Calculations with LDA in CP2K 2026.2 give the volume per atom, formation energy and density of 10 crystals that contain tellurium, collected in the table.

<table>
<tr><th>crystal</th><th>volume per atom (Å³)</th><th>formation energy (eV/atom)</th><th>density (g/cm³)</th></tr>
<tr><td>P4Te3 (R-3m)</td><td>21.67</td><td>0.1852</td><td>5.547</td></tr>
<tr><td>SbAs3Te3Se3 (Pm)</td><td>25.41</td><td>-0.0623</td><td>6.313</td></tr>
<tr><td>CdCu2SiTe4 (Aem2)</td><td>27.25</td><td>-0.0534</td><td>5.926</td></tr>
<tr><td>GeSnTe4 (P-3m1)</td><td>28.30</td><td>-0.0468</td><td>6.864</td></tr>
<tr><td>InGe2BiTe5 (P3m1)</td><td>28.66</td><td>-0.1585</td><td>7.127</td></tr>
<tr><td>ZnAl2Te4 (P-42m)</td><td>29.14</td><td>-0.4553</td><td>5.127</td></tr>
<tr><td>Hg5Te2Se2S (Imm2)</td><td>29.65</td><td>-0.1754</td><td>8.111</td></tr>
<tr><td>ScGeSb3Te7 (P3m1)</td><td>29.73</td><td>-0.3454</td><td>6.404</td></tr>
<tr><td>Bi2TeSe2 (Cm)</td><td>29.81</td><td>-0.2630</td><td>7.837</td></tr>
<tr><td>BiSbTe2 (P3m1)</td><td>32.10</td><td>-0.1368</td><td>7.579</td></tr>
</table>

Crystals with a higher formation energy tend to have a smaller volume per atom. The trend does not hold for BiSbTe2 and ZnAl2Te4. Although the formation energy of BiSbTe2 is higher (-0.1368 eV/atom versus -0.4553 eV/atom), its volume per atom, 32.10 Å³, is larger than that of ZnAl2Te4, 29.14 Å³. P4Te3 has the highest formation energy in the table at 0.1852 eV/atom, while ZnAl2Te4 has the lowest at -0.4553 eV/atom.